Volume per atom and density across crystals of four elements

For 12 crystals of four elements, the table gives volume per atom and density. Everything in it was computed with PET-OMat-S in UPET. The mean atomic mass doesn't come out of the calculations at all. It is fixed by the formula.

| crystal | volume per atom (Å³) | mean atomic mass (u) | density (g/cm³) |
|---|---|---|---|
| Nb3Si5Ge4C4 (Pm) | 14.228 | 47 | 5.527 |
| Co3PdPt2O6 (C2/m) | 10.487 | 64 | 10.152 |
| CrW2MoO12 (Imm2) | 14.044 | 44 | 5.229 |
| HfWSi2O8 (Imm2) | 10.291 | 46 | 7.348 |
| Ca3VBiO7 (I4mm) | 14.508 | 41 | 4.694 |
| Na2Ca2SbAs (P4mm) | 32.901 | 54 | 2.716 |
| BaHfV2O7 (Imma) | 12.558 | 48 | 6.367 |
| ErCoAgB2 (I-4m2) | 12.581 | 71 | 9.389 |
| Lu3Mn3Ga2Si (P-6) | 18.296 | 95 | 8.645 |
| Ti2Nb2Cu5Ag (P4mm) | 14.927 | 71 | 7.866 |
| NbVSiC (R3m) | 12.988 | 46 | 5.879 |
| LiCdPd5Pt (P4/mmm) | 15.516 | 106 | 11.324 |

LiCdPd5Pt has the highest density in the table (11.324 g/cm³), and Na2Ca2SbAs has the lowest density (2.716 g/cm³). Going up in mean atomic mass, the density mostly goes up as well: a higher mean atomic mass tends to come with a higher density. Na2Ca2SbAs and HfWSi2O8 go against it. The mean atomic mass of Na2Ca2SbAs is higher than that of HfWSi2O8 (54 u and 46 u), but the density of Na2Ca2SbAs is lower: 2.716 g/cm³ compared with 7.348 g/cm³. More room per atom is what makes Na2Ca2SbAs less dense than HfWSi2O8: 32.901 Å³ versus 10.291 Å³. That outweighs the heavier atoms of Na2Ca2SbAs, since density is just mean atomic mass over volume per atom. Likewise for Lu3Mn3Ga2Si and Co3PdPt2O6, the mean atomic mass is higher for Lu3Mn3Ga2Si (95 u, compared with 64 u for Co3PdPt2O6), and still the density of Lu3Mn3Ga2Si is lower (8.645 g/cm³, compared with 10.152 g/cm³). The explanation for Lu3Mn3Ga2Si being less dense than Co3PdPt2O6, despite its heavier atoms, is space. Each atom in Lu3Mn3Ga2Si takes up 18.296 Å³, compared with 10.487 Å³ in Co3PdPt2O6, and density is mean atomic mass over volume per atom.